**Density and maximum zone-centre phonon frequency without LO shift across a set of crystals that contain chlorine**

For 10 crystals that contain chlorine, we calculated the density and maximum zone-centre phonon frequency without LO shift with LDA, running VASP. Here is what came out.

| crystal | density (g/cm³) | max. phonon at Γ, no LO shift (cm⁻¹) |
|---|---|---|
| SrClF (half-Heusler) | 3.685 | 245.02 |
| Cs2Sn2Br3Cl3 (Cm) | 4.134 | 211.91 |
| CaClF (half-Heusler) | 2.865 | 280.50 |
| CuSbCl4 (P2/m) | 4.056 | 287.71 |
| Na2ICl (R-3m) | 3.397 | 202.63 |
| BaBiClO2 (Cmcm) | 6.628 | 560.83 |
| CsCdCl3 (cubic perovskite) | 4.332 | 261.28 |
| CaLi6Cl8 (Fm-3m) | 2.339 | 392.78 |
| LiICl2 (R-3m) | 2.956 | 444.83 |
| NaCdCl3 (cubic perovskite) | 3.092 | 289.42 |

None of the other crystals reaches the density of BaBiClO2, which is 6.628 g/cm³, and none goes below that of CaLi6Cl8, which is 2.339 g/cm³. Knowing the maximum zone-centre phonon frequency without LO shift of a crystal in this table tells us little about its density.